Calculated elastic constant C44 and elastic constant C11 of crystals that contain germanium

The table collects calculated elastic constant C44 and elastic constant C11 for 11 crystals that contain germanium. The method was PET-OMat-S, and the program UPET 0.3.1. The mean atomic mass needs no calculation of this kind, since it follows from the formula alone.

```
crystal	C44 (GPa)	C11 (GPa)	mean atomic mass (u)
HfGe2Sn (R3m)	5.5	64.0	110.61
Mg2AgGe (F-43m)	15.4	28.3	57.28
VCo2Ir2Ge (P-6m2)	18.6	247.9	104.31
In2GeTe (I-42d)	25.0	49.6	107.47
CoPtGe (half-Heusler)	35.7	223.7	108.88
CoNiSi2Ge2 (R3m)	36.8	184.7	53.18
Si5Ge2C3 (I-4m2)	40.0	171.3	32.17
Si5Ge7 (P3m1)	45.5	145.4	54.07
Ni3PtSiGe (P3m1)	46.3	286.0	78.65
Ni3Pt3Si2Ge (P-6)	78.3	257.5	98.90
NiIrRuGe (P4mm)	80.2	273.3	106.15
```

No crystal in the table exceeds NiIrRuGe in elastic constant C44, which reaches 80.2 GPa there, and none falls below HfGe2Sn, at 5.5 GPa. As a rule, though not always, the crystals whose elastic constant C11 is higher are also those whose elastic constant C44 is higher. Not every pair fits, however. For VCo2Ir2Ge and Si5Ge7 the elastic constant C11 is 247.9 GPa and 145.4 GPa, and the elastic constant C44 is 18.6 GPa and 45.5 GPa, so the higher elastic constant C11 here goes with the lower elastic constant C44. The 4 crystals that contain nickel have a mean elastic constant C44 of 60.4 GPa, the others one of 26.5 GPa.